**Band gaps of crystals that contain oxygen**

Listed below are 10 crystals that contain oxygen together with their band gaps. The values come from HSE06 calculations performed in the unnamed code. Structural relaxation was carried out beforehand with r2SCAN, and the resulting structures were used without further change. The mean atomic mass requires no calculation beyond the chemical formula of each crystal.

```
crystal,structure,band gap (eV),mean atomic mass (u)
Al2O3,Pna2_1,7.0,20.4
Sc2O3,R-3,5.9,27.6
NiCuO2,Pmmm,0.0,38.6
Sr2Ni2S5O,Amm2,0.0,46.9
SrCu2O2,I4_1/amd,3.2,49.3
Y2ScCuAg2O6,C2,3.6,49.8
AlBiO3,R3c,4.1,56.8
Ba2HfTiO6,P4mm,4.1,59.7
HfO2,P4_2/nmc,6.4,70.2
Zr4O,Pm-3m,0.0,76.2
```

Within this table, knowing the band gap of a crystal gives little indication of its mean atomic mass.

Not every crystal considered here is necessarily one that can be made, and calculations of this kind do not settle the question. Some exist only on paper.